We calculated the lattice parameter b, lattice parameter c and band gap of 9 crystals of space group P2. The method was optB88-vdW, and the program was CP2K.

| crystal | b (Å) | c (Å) | band gap (eV) |
|---|---|---|---|
| HfTiWSi6 | 6.6108 | 4.81 | 0.00 |
| TiNbWSi6 | 6.5492 | 4.77 | 0.00 |
| ZrTiWSi6 | 6.6360 | 4.83 | 0.00 |
| Ge3SnO8 | 5.5333 | 4.98 | 1.11 |
| ScTaCl8 | 7.2260 | 6.18 | 1.98 |
| HfTiCl8 | 7.1874 | 6.12 | 2.24 |
| ZrHfBr8 | 7.7714 | 6.66 | 2.68 |
| ZrHfBr4Cl4 | 7.6216 | 6.41 | 2.81 |
| ZrHfCl8 | 7.3301 | 6.27 | 3.45 |

There is a tendency for band gap and lattice parameter c to move in the same direction. Crystals with a larger band gap mostly show a larger lattice parameter c. The trend does not hold for ZrHfCl8 and ZrHfBr8. ZrHfCl8 has a larger band gap than ZrHfBr8 (3.45 eV and 2.68 eV). Its lattice parameter c of 6.27 Å is still smaller than the 6.66 Å of ZrHfBr8.

Some of these crystals exist only on paper. Calculations of this kind do not show whether all of them can be made.